**Calculated electron affinity and band gap of films that contain aluminium**

The following table gives the electron affinity and band gap of 12 films that contain aluminium, as calculated in VASP 6.6.1 with PBE.

| crystal | crystal structure | film | electron affinity (eV) | band gap (eV) |
|---|---|---|---|---|
| AlN(001) | rock salt | 8.1 Å | 1.568 | 3.28 |
| YAl3N4(11-20) | P3m1 | 4.9 Å | 2.734 | 1.56 |
| ScAlN2(100) | C2/m | 13.1 Å | 2.980 | 1.07 |
| TaAlO4(010) | Pbcn | 17.1 Å | 3.716 | 3.24 |
| AlP(110) | zinc blende | 3.9 Å | 3.753 | 2.29 |
| AlGa2As2N(010) | Imm2 | 3.8 Å | 3.763 | 0.73 |
| AlInAs2(11-20) | R3m | 8.4 Å | 3.918 | 1.24 |
| AlAgSeS(010) | Cc | 8.3 Å | 3.964 | 1.77 |
| AlInAsP(11-20) | R3m | 10.3 Å | 4.237 | 0.93 |
| Al3AsP2(100) | I-4m2 | 9.9 Å | 4.608 | 0.90 |
| AlGa2InAs4(11-20) | R3m | 6.2 Å | 4.671 | 0.41 |
| GaAlAs2(11-20) | R3m | 6.1 Å | 4.839 | 0.35 |

In most cases, a larger band gap goes together with a smaller electron affinity. Compare AlAgSeS(010) and ScAlN2(100): the band gap is larger for AlAgSeS(010) (1.77 eV as opposed to 1.07 eV), yet the electron affinity of AlAgSeS(010) is larger, at 3.964 eV against 2.980 eV. At the upper end of the band gap values is AlN(001), with 3.28 eV. At the lower end is GaAlAs2(11-20), with 0.35 eV. The 6 crystals that contain arsenic have a mean band gap of 0.76 eV. For the others, the mean is 2.20 eV.